The calculations used HSE06 as implemented in VASP. They were carried out for 11 point defects in crystals that contain arsenic. The table gives the resulting maximum atomic spin moment and maximum gap near the Fermi level. Structures were not relaxed in this step. They had been relaxed beforehand with PBEsol.

```
crystal     crystal structure                                                      defect  max. spin moment of an atom (μB)  max. gap near the Fermi level (eV)
AsI3                        –                           Zr-doped, sheet, cell of 32 atoms                             0.617                                 1.9
B3SbAs2                  P3m1                  As vacancy (site 1 of 2), cell of 23 atoms                             0.329                                 1.6
GaIn3As2P2                 Pm                            P interstitial, cell of 33 atoms                             0.179                                 0.7
Al2GaAsP2               I-4m2                 middle pair of Pb dopants, cell of 54 atoms                             0.139                                 1.0
AlAs                 wurtzite                                As vacancy, cell of 35 atoms                             0.131                                 1.1
Al3SbAsP                   Cm                                Sb vacancy, cell of 35 atoms                             0.121                                 0.4
GaAlAs2                    Cm                                  Hg-doped, cell of 36 atoms                             0.100                                 1.2
Ga3AlAs4                 Amm2        As vacancy (next to 2 Al and 2 Ga), cell of 31 atoms                             0.072                                 0.6
NaSrAs                  P-62m                                  Se-doped, cell of 27 atoms                             0.014                                 1.0
Ga3In2As4P                R3m  As-on-In antisite (next to 1 As and 3 P), cell of 30 atoms                             0.001                                 0.3
In4Sb3As                P-43m                         As-on-In antisite, cell of 32 atoms                             0.000                                 0.6
```

Sorted by maximum atomic spin moment, the table starts with the As-on-In antisite in In4Sb3As at 0.000 μB. It ends with Zr-doped AsI3 at 0.617 μB. In most pairs of crystals, the one with the larger maximum atomic spin moment also has the larger maximum gap near the Fermi level. Compare the P interstitial in GaIn3As2P2 with Hg-doped GaAlAs2. The P interstitial in GaIn3As2P2 has the larger maximum atomic spin moment of the two, 0.179 μB against 0.100 μB. Its maximum gap near the Fermi level is still smaller, 0.7 eV against 1.2 eV. This pair is an exception.